This entry collects distance to the site's neighbours and change in volume per atom of 20 antimony-doped crystals. We calculated everything with PBEsol, using VASP 6.6.1.

| crystal | crystal structure | defect | mean distance to neighbours (Å) | change in volume (%) |
|---|---|---|---|---|
| TiTaO4 | Cmmm | Sb-doped, −1% biaxial strain in the (100) plane, cell of 24 atoms | 2.136 | 1.06 |
| SiC | wurtzite | Sb-doped, cell of 36 atoms | 2.092 | 2.70 |
| SiGeSn | Cm | Sb-doped, cell of 24 atoms | 2.688 | 0.81 |
| ZnCu2SiSe4 | I-4 | Sb-doped, cell of 32 atoms | 2.649 | 2.89 |
| Ba2RuSnO6 | P4/mmm | Sb-doped, cell of 40 atoms | 1.989 | 0.20 |
| TaPbS2 | P6_3/mmc | Sb-doped, cell of 32 atoms | 2.840 | -0.60 |
| Si3Ge | Pmc2_1 | Sb-doped, cell of 32 atoms | 2.583 | 1.48 |
| MgHgSe2 | P6_3mc | Sb-doped, cell of 32 atoms | 2.737 | 1.40 |
| Zn2Sn3O8 | P6_3mc | Sb-doped, cell of 26 atoms | 2.199 | 4.86 |
| TiSi | Cmmm | Sb-doped, cell of 32 atoms | 2.845 | 2.81 |
| Cd4TeSe3 | P4/mmm | Sb-doped, cell of 32 atoms | 2.890 | -0.16 |
| Si2Sn | P3m1 | Sb-doped, cell of 36 atoms | 2.595 | 0.08 |
| Mg6TeSe3S2 | P3m1 | Sb-doped, cell of 36 atoms | 2.788 | 2.07 |
| AlMoGe | P3_212 | Sb-doped, cell of 27 atoms | 2.778 | 1.65 |
| Zn4CdSe4S | R3m | Sb-doped, cell of 30 atoms | 2.802 | 2.77 |
| ZnCu2SiTe4 | I-42m | Sb-doped, cell of 32 atoms | 2.545 | -0.14 |
| MgSiN2 | Pna2_1 | Sb-doped, cell of 32 atoms | 2.073 | 4.11 |
| CoNi3Si8 | I4/mmm | Sb-doped, cell of 24 atoms | 2.441 | 4.46 |
| TaAs | I4_1md | Sb-doped, cell of 36 atoms | 2.702 | 1.11 |
| CdSnS3 | R32 | Sb-doped, cell of 30 atoms | 2.633 | 0.71 |

Of all crystals in the table, Sb-doped Zn2Sn3O8 has the largest change in volume per atom (4.86 %) and Sb-doped TaPbS2 the smallest change in volume per atom (-0.60 %). In this table, distance to the site's neighbours and change in volume per atom don't show any clear relation. Sb-doped TaPbS2 and Sb-doped TiSi sit side by side in distance to the site's neighbours, at 2.840 Å and 2.845 Å, but come apart in change in volume per atom, at -0.60 % and 2.81 %.